For 13 crystals of space group Imm2, the maximum atomic spin moment, degree of spin polarisation near the Fermi level and density of states near the Fermi level were calculated with r2SCAN using VASP, and the results are collected in the table below. The geometries used here were obtained from an earlier relaxation with PBE.

| crystal | max. spin moment of an atom (μB) | degree of spin polarisation (%) | DOS within 0.2 eV of the Fermi level (states/eV per atom) |
|---|---|---|---|
| TiWO4 | 1.08 | 62 | 0.18 |
| Sr2IrS2O2 | 0.57 | 67 | 0.26 |
| BaSrRu2O6 | 1.44 | 78 | 0.27 |
| SrRu2PbO6 | 1.44 | 93 | 0.28 |
| HfVAsP | 1.00 | 11 | 0.33 |
| TaCrN2 | 1.44 | 88 | 0.34 |
| HfTiVN3 | 1.83 | 9 | 0.38 |
| Zn2CrTe3 | 3.78 | 100 | 0.40 |
| ZrTi2TaVN5 | 1.78 | 15 | 0.45 |
| MnCrTe2 | 4.13 | 29 | 0.52 |
| MnCrSe2 | 4.24 | 31 | 0.52 |
| CoCuRu | 1.92 | 2 | 0.89 |
| CoIrRu | 1.64 | 22 | 1.04 |

In terms of density of states near the Fermi level, the extremes are CoIrRu (1.04 states/eV per atom) and TiWO4 (0.18 states/eV per atom). Crystals with a larger maximum atomic spin moment generally have a higher density of states near the Fermi level as well, although the trend is not without exceptions.

Compare Zn2CrTe3 with CoIrRu: the former has the larger maximum atomic spin moment, at 3.78 μB against 1.64 μB, but its density of states near the Fermi level of 0.40 states/eV per atom is lower than the 1.04 states/eV per atom of CoIrRu. The 4 crystals that contain oxygen have a mean density of states near the Fermi level of 0.25 states/eV per atom, compared with 0.54 states/eV per atom for the rest.